Crystals of space group P6_3/mmc that contain oxygen: lattice parameter c, volume per atom and band gap

The table lists the lattice parameter c, volume per atom and band gap of 6 crystals of space group P6_3/mmc that contain oxygen, calculated with vdW-DF-cx in SIESTA. The mean atomic mass column follows directly from each formula and was not calculated.

\begin{tabular}{lrrrr}
\hline
crystal & c (Å) & mean atomic mass (u) & volume per atom (Å³) & band gap (eV) \\
\hline
InCuO2 & 11.6532 & 53 & 14.0 & 0.2 \\
ScAgO2 & 12.4127 & 46 & 13.7 & 2.1 \\
GaInO2 & 13.2108 & 54 & 13.0 & 0.0 \\
GaAgO2 & 12.4892 & 52 & 12.2 & 0.6 \\
GaCuO2 & 11.5323 & 41 & 11.1 & 0.9 \\
LiNbO2 & 10.4930 & 33 & 9.6 & 1.7 \\
\hline
\end{tabular}

Of all the entries, GaInO2 has the largest lattice parameter c, at 13.2108 Å. The smallest lattice parameter c, 10.4930 Å, is found for LiNbO2. On the whole, the lattice parameter c rises with the mean atomic mass.

For InCuO2 and ScAgO2 the order is different: InCuO2 has the higher mean atomic mass (53 u versus 46 u), while its lattice parameter c (11.6532 Å) is smaller than that of ScAgO2 (12.4127 Å). Splitting the table, the 3 crystals that contain gallium give a mean lattice parameter c of 12.4108 Å, and the rest give 11.5196 Å.